Crystals of space group R3m that contain arsenic compared by minimum optical phonon frequency, maximum zone-centre phonon frequency without LO shift, band gap and formation energy

The table below gives the calculated minimum optical phonon frequency, maximum zone-centre phonon frequency without LO shift, band gap and formation energy of 10 crystals of space group R3m that contain arsenic, obtained with LDA in VASP 6.6.1.

```
crystal      min. optical phonon at Γ (cm⁻¹)  max. phonon at Γ, no LO shift (cm⁻¹)  band gap (eV)  formation energy (eV/atom)
BeSnAs2                                57.03                                   485            0.0                       -0.09
CdHgAsI                                24.36                                   210            0.0                       -0.24
Cd2AsBr                                28.75                                   218            0.0                       -0.33
Al2BiAs                                47.03                                   352            0.0                       -0.13
Al2Ga2InAs5                            38.27                                   371            0.2                       -0.34
AlIn4As2P3                             34.59                                   377            0.4                       -0.25
Al2In3AsP4                             38.42                                   449            0.8                       -0.33
GaAlAs2                                63.94                                   364            0.9                       -0.39
Al3Ga2As5                              47.37                                   382            1.1                       -0.41
Al2Ga3As2P3                            53.11                                   450            1.1                       -0.43
```

Averaged over the 7 crystals that contain aluminium, the band gap is 0.6 eV. For the others it is 0.0 eV. On the whole, the band gap is smaller where the formation energy is higher. One exception is AlIn4As2P3, whose formation energy of -0.25 eV/atom is higher than the -0.33 eV/atom of Cd2AsBr, whilst its band gap, 0.4 eV, is larger than 0.0 eV.